The table below lists the mean nearest-neighbour distance, effective electron mass, effective hole mass and density of 9 crystals of space group P3m1, all calculated with PBEsol in the unnamed code.

```
crystal      mean nearest-neighbour distance (Å)  electron mass (mₑ)  hole mass (mₑ)  density (g/cm³)
LaLu3O6                                   2.2561                 1.6           1.223            9.442
Sc4InBAs6                                 2.5037                 0.7           0.394            4.430
MgPb5Te3Se3                               2.8846                 0.4           0.528            6.104
Y2GaN3                                    2.0956                 0.2           2.374            5.119
Mg3TeSeS                                  2.5610                 0.2           0.487            3.183
MgZn3TeS3                                 2.3759                 0.1           0.271            4.169
Mg2Cd4SeS5                                2.4966                 0.1           0.382            4.160
BeCd5Se3S3                                2.4556                 0.1           0.289            5.111
Zn4TeSe3                                  2.4606                 0.1           0.243            5.479
```

Y2GaN3 has the largest effective hole mass in the table, at 2.374 mₑ, and Zn4TeSe3 has the smallest effective hole mass, at 0.243 mₑ. On the whole, the effective hole mass rises with the effective electron mass. One exception is given by Sc4InBAs6 and Y2GaN3: the effective electron mass is larger for Sc4InBAs6 (0.7 mₑ) than for Y2GaN3 (0.2 mₑ), while the effective hole mass is smaller for Sc4InBAs6 (0.394 mₑ) than for Y2GaN3 (2.374 mₑ).